The table lists the calculated electronic permittivity and minimum direct gap of 12 crystals of two elements, obtained at the r2SCAN level with the unnamed plane-wave code. All crystal structures had been relaxed beforehand using PBEsol.

```
crystal            electronic relative permittivity  minimum direct gap (eV)
GaN (zinc blende)                               5.5                    2.175
SiC (P3m1)                                      6.6                    3.537
SiC (wurtzite)                                  6.6                    4.479
Si3N4 (P6_3/m)                                  4.0                    5.192
La2O3 (P-3m1)                                   4.5                    4.339
BeTe (wurtzite)                                 6.9                    3.268
Ge3N4 (P6_3/m)                                  4.8                    2.603
CaF2 (Pmc2_1)                                   2.2                    7.508
Al2O3 (R-3)                                     3.0                    6.800
AlP (wurtzite)                                  7.4                    2.924
Si3N4 (Fd-3m)                                   4.9                    4.036
ZrO2 (P4_2/nmc)                                 5.1                    4.711
```

No crystal in the table exceeded the minimum direct gap of CaF2, which came to 7.508 eV, and none fell below the 2.175 eV of GaN. Where the minimum direct gap was larger, the electronic permittivity was usually lower. Not every pair followed this tendency. SiC (wurtzite) had the larger minimum direct gap (4.479 eV against 2.603 eV for Ge3N4), yet its electronic permittivity was higher: 6.6 against 4.8.